Below are 18 germanium vacancies in crystals that contain germanium. For each, the table gives defect formation energy, maximum shift of a host atom and outward shift of the neighbours as calculated with PET-OMat-S in UPET.

| crystal | crystal structure | defect | defect formation energy (eV) | max. shift of a host atom (Å) | mean outward shift of neighbours (Å) |
|---|---|---|---|---|---|
| GeO2 | P4_2/mnm | Ge vacancy, cell of 23 atoms | 10.979 | 0.100 | 0.073 |
| Ge3N4 | Fd-3m | Ge vacancy (6-fold site), cell of 27 atoms | 6.911 | 0.157 | 0.144 |
| GeSiC2 | R3m | Ge vacancy, cell of 27 atoms | 4.681 | 0.172 | 0.169 |
| Si5Ge3 | C2/c | Ge vacancy (next to 1 Ge and 3 Si), cell of 31 atoms | 3.355 | 0.325 | -0.219 |
| Si2Ge | P3m1 | Ge vacancy (site 3 of 4), cell of 47 atoms | 3.345 | 0.317 | -0.210 |
| Si3Ge3SnC | R3m | Ge vacancy (site 1 of 3), cell of 31 atoms | 2.709 | 0.306 | -0.280 |
| SiGe15 | P3m1 | Ge vacancy (site 6 of 15), cell of 47 atoms | 2.652 | 0.282 | -0.275 |
| SiGe5 | R3 | Ge vacancy (site 5 of 6), cell of 23 atoms | 2.542 | 0.515 | -0.259 |
| SiGe2 | C2/m | Ge vacancy (site 3 of 4), cell of 35 atoms | 2.517 | 2.196 | -0.596 |
| Ge | diamond | Ge vacancy, cell of 31 atoms | 2.427 | 0.328 | -0.328 |
| SiGe3 | P-6m2 | Ge vacancy (site 3 of 3), cell of 31 atoms | 2.417 | 0.238 | -0.159 |
| Ge11Pb | P3m1 | Ge vacancy (site 5 of 11), cell of 47 atoms | 2.413 | 0.447 | -0.150 |
| Si6GeSn | R3m | Ge vacancy, cell of 31 atoms | 2.282 | 1.275 | -0.409 |
| Fe6Ge2B | P-62m | Ge vacancy, cell of 26 atoms | 1.676 | 0.082 | -0.067 |
| Ge9Sn | R3m | Ge vacancy (site 2 of 9), cell of 29 atoms | 1.443 | 2.063 | -0.533 |
| Si4GeC3 | P-43m | Ge vacancy, cell of 31 atoms | 1.067 | 0.240 | -0.240 |
| Ta3SiGe5 | C2 | Ge vacancy (next to 5 Ge and 5 Ta), cell of 26 atoms | 0.967 | 0.219 | -0.026 |
| Ge3As4 | P-43m | Ge vacancy, cell of 27 atoms | 0.652 | 0.929 | -0.720 |

The Ge vacancy in GeSiC2 has the largest outward shift of the neighbours in the table, 0.169 Å. The Ge vacancy in Ge3As4 has the smallest outward shift of the neighbours, -0.720 Å. The outward shift of the neighbours mostly runs against the maximum shift of a host atom. A larger maximum shift of a host atom tends to mean a smaller outward shift of the neighbours. An example that breaks the trend is the Ge vacancy in Ge11Pb, whose maximum shift of a host atom of 0.447 Å is larger than the 0.282 Å of the Ge vacancy in SiGe15, but whose outward shift of the neighbours of -0.150 Å is larger than the -0.275 Å of the Ge vacancy in SiGe15. A further case runs against the trend. The Ge vacancy in GeSiC2 has a larger maximum shift of a host atom than the Ge vacancy in Fe6Ge2B (0.172 Å and 0.082 Å). Even so, the outward shift of the neighbours of the Ge vacancy in GeSiC2 is larger than that of the Ge vacancy in Fe6Ge2B (0.169 Å and -0.067 Å). The mean outward shift of the neighbours is -0.407 Å over the 3 crystals that contain tin. Over the others it is -0.191 Å.